Below are the longitudinal speed of sound and density for 6 crystals that contain cadmium, calculated with revPBE+D3(BJ) as implemented in SIESTA.

| crystal | structure | longitudinal speed of sound (km/s) | density (g/cm³) |
|---|---|---|---|
| CdTe | wurtzite | 3.2 | 5.787 |
| ZnCd2Te2Se | P3m1 | 3.4 | 5.798 |
| CdSe | wurtzite | 3.4 | 5.559 |
| Cd3Se2S | I-4m2 | 3.6 | 5.290 |
| CsKCd2Cl6 | Fm-3m | 3.9 | 3.455 |
| CdS | wurtzite | 3.9 | 4.791 |

As a rough rule in this table, the density is lower for crystals whose longitudinal speed of sound is higher, although not every pair follows it. One pair that goes against the trend is ZnCd2Te2Se and CdTe. The longitudinal speed of sound is 3.4 km/s for ZnCd2Te2Se and 3.2 km/s for CdTe, while the density is 5.798 g/cm³ and 5.787 g/cm³, so the density of ZnCd2Te2Se is higher despite its higher longitudinal speed of sound. Going down the group in the series CdS 3.9 km/s, CdSe 3.4 km/s, CdTe 3.2 km/s, the longitudinal speed of sound falls at every step.